For 6 sheets that contain gallium I ran LDA calculations in CP2K to get the interlayer binding energy, band gap and layer spacing. The values are in the table.

| crystal | form | binding energy of the two layers (J/m²) | band gap (eV) | layer spacing (Å) |
|---|---|---|---|---|
| GaSbSe2S | parallel, Se over S | 0.11 | 0.4 | 9.76 |
| GaInSe2 | turned 180°, Se over a hollow | 0.16 | 0.9 | 8.01 |
| GaSb | parallel, Sb over Sb | 0.25 | 0.0 | 9.37 |
| Ga2SeS | turned 180°, Se over S | 0.08 | 1.8 | 8.41 |
| GaInTe2 | turned 180°, Te over In | 0.16 | 0.8 | 8.57 |
| ScGaS3 | parallel, S over Ga | 0.23 | 0.0 | 8.87 |

The layer spacing and the band gap tend to move in opposite directions in this table, although a few rows break the pattern. Compare GaSbSe2S and ScGaS3. The layer spacing of GaSbSe2S is larger (9.76 Å against 8.87 Å), and still its band gap is larger (0.4 eV against 0.0 eV).